Films with (0001) faces: density of states near the Fermi level and work function

So far, 9 films with (0001) faces have been calculated with PBE in GPAW 26.7.0, and their density of states near the Fermi level and work function are listed in the table. The crystal structures used here had been relaxed beforehand with PBEsol.

\begin{tabular}{lrrrr}
\hline
crystal & crystal structure & film & DOS within 0.2 eV of the Fermi level (states/eV per atom) & work function (eV) \\
\hline
Zr2Ta3(0001) & R-3m & 14.6 Å & 1.511 & 3.05 \\
Y(0001) & – & 11 Å, Y at the surface & 2.459 & 3.27 \\
Ti(0001) & – & 12 Å, Ti at the surface & 0.948 & 3.32 \\
Pb(0001) & hcp & 8.8 Å & 0.937 & 3.94 \\
TiW2(0001) & CdI2 type & 16.5 Å & 1.001 & 4.04 \\
Zn(0001) & hcp & 7.2 Å & 0.222 & 4.33 \\
Zr3N2(0001) & R-3c & 10.4 Å & 0.743 & 4.42 \\
Cu(0001) & hcp & 16.6 Å & 0.332 & 4.82 \\
Co(0001) & P6\_3/mmc & 13.9 Å & 0.845 & 5.01 \\
\hline
\end{tabular}

Where the work function is larger, the density of states near the Fermi level is usually lower. For Co(0001) and Zn(0001), things go the other way: Co(0001) leads in work function with 5.01 eV against 4.33 eV, but its density of states near the Fermi level is higher, at 0.845 states/eV per atom compared with 0.222 states/eV per atom. For Y(0001) and Ti(0001), the work function is about the same (3.27 eV, 3.32 eV), while the density of states near the Fermi level differs clearly (2.459 states/eV per atom, 0.948 states/eV per atom). At 5.01 eV, the work function of Co(0001) is the largest in the set, while Zr2Ta3(0001) comes lowest with 3.05 eV.